We calculated the effective electron mass and linear thermal expansion coefficient at 300 K of 14 crystals of two elements with PBEsol, using Quantum ESPRESSO, and collected the results in the table below.

| crystal | electron mass (mₑ) | linear thermal expansion at 300 K (×10⁻⁶/K) |
|---|---|---|
| FeP2 (Pnnm) | 1.17 | 5.51 |
| BaCl2 (Pnma) | 0.70 | 26.71 |
| GaF3 (R-3c) | 0.50 | 20.34 |
| SrH2 (fluorite) | 0.47 | 12.61 |
| NaCl (rock salt) | 0.39 | 37.95 |
| BN (zinc blende) | 0.38 | 1.66 |
| Li2Se (antifluorite) | 0.37 | 23.40 |
| CsBr (rock salt) | 0.37 | 38.38 |
| RbCl (CsCl type) | 0.36 | 51.04 |
| Rb2O (antifluorite) | 0.34 | 38.89 |
| RuS2 (Pa-3) | 0.34 | 5.91 |
| NaI (rock salt) | 0.26 | 42.53 |
| InBr (Cmcm) | 0.19 | 41.09 |
| Na3Sb (Fm-3m) | 0.05 | 43.30 |

By effective electron mass, FeP2 comes out on top with 1.17 mₑ and Na3Sb at the bottom with 0.05 mₑ. Crystals with a larger linear thermal expansion coefficient at 300 K tend to have a smaller effective electron mass.

The tendency does not hold for NaCl and RuS2. With 37.95 ×10⁻⁶/K, NaCl has a larger linear thermal expansion coefficient at 300 K than RuS2 (5.91 ×10⁻⁶/K), while its effective electron mass, 0.39 mₑ, is larger than that of RuS2 (0.34 mₑ). In the table, 3 crystals contain sodium. Their mean effective electron mass is 0.23 mₑ, compared with 0.47 mₑ for the rest.